**Table of band gaps for crystals that contain barium**

Listed here are 11 crystals that contain barium together with their band gaps, which were obtained from WC calculations in FLEUR. The geometries used here come from an earlier relaxation with HSE06. Unlike the other columns, the mean atomic mass comes from the formula alone, not from the calculations.

\begin{tabular}{lrrr}
\hline
crystal & structure & band gap (eV) & mean atomic mass (u) \\
\hline
Ba2LuRuO6 & Fm-3m & 0.00 & 64.67 \\
BaBiO3 & R-3 & 0.35 & 78.86 \\
BaZrN2 & P4/nmm & 1.05 & 64.14 \\
Ba5TeSe4 & I4/m & 1.78 & 113.01 \\
Ba2HfTiO6 & P4/mmm & 1.86 & 59.70 \\
Ba2SO & Pnnm & 2.07 & 80.68 \\
BaO2 & I4/mmm & 2.09 & 56.44 \\
BaSrO2 & P4/mmm & 2.12 & 64.24 \\
BaO & NiAs type & 2.45 & 76.66 \\
Ba2SnO4 & I4/mmm & 2.81 & 65.34 \\
Ba2LaNbO6 & C2/m & 3.14 & 60.25 \\
\hline
\end{tabular}

Within this set, the band gap does not follow the mean atomic mass in any obvious way. Across the table, the band gap ranges from 0.00 eV for Ba2LuRuO6 to 3.14 eV for Ba2LaNbO6. Close agreement in mean atomic mass between Ba2LuRuO6 (64.67 u) and Ba2SnO4 (65.34 u) is not matched by their band gap, which is 0.00 eV and 2.81 eV. As is usual for WC, the calculated band gaps tend to be smaller than measured ones.